C-axis thermal expansion coefficient at 300 K, formation energy and lattice thermal conductivity at 300 K of crystals that contain germanium

Listed here are 8 crystals that contain germanium with their c-axis thermal expansion coefficient at 300 K, formation energy and lattice thermal conductivity at 300 K, all calculated at the PBEsol level using VASP.

| crystal | structure | c-axis thermal expansion coefficient at 300 K (×10⁻⁶/K) | formation energy (eV/atom) | lattice thermal conductivity at 300 K (W/(m K)) |
|---|---|---|---|---|
| Si3Ge | P3m1 | 3 | 0.0146 | 59.42 |
| GeSiC2 | P-4m2 | 3 | 0.0502 | 222.88 |
| GeTe | R3m | 7 | −0.0964 | 3.91 |
| MgGeO3 | R-3 | 9 | −2.2685 | 15.40 |
| Si3Ge | R3m | 4 | 0.0099 | 67.51 |
| SiGe | R-3m | 5 | 0.0144 | 52.51 |
| ZnGeN2 | R-3m | 14 | 0.0552 | 5.62 |
| Si3Ge | P-4m2 | 3 | 0.0079 | 68.78 |

In most cases a crystal with a larger c-axis thermal expansion coefficient at 300 K has a lower lattice thermal conductivity at 300 K. Compare MgGeO3 and GeTe: 9 ×10⁻⁶/K against 7 ×10⁻⁶/K for the c-axis thermal expansion coefficient at 300 K, but 15.40 W/(m K) against 3.91 W/(m K) for the lattice thermal conductivity at 300 K, so the lattice thermal conductivity at 300 K of MgGeO3 is higher despite its larger c-axis thermal expansion coefficient at 300 K.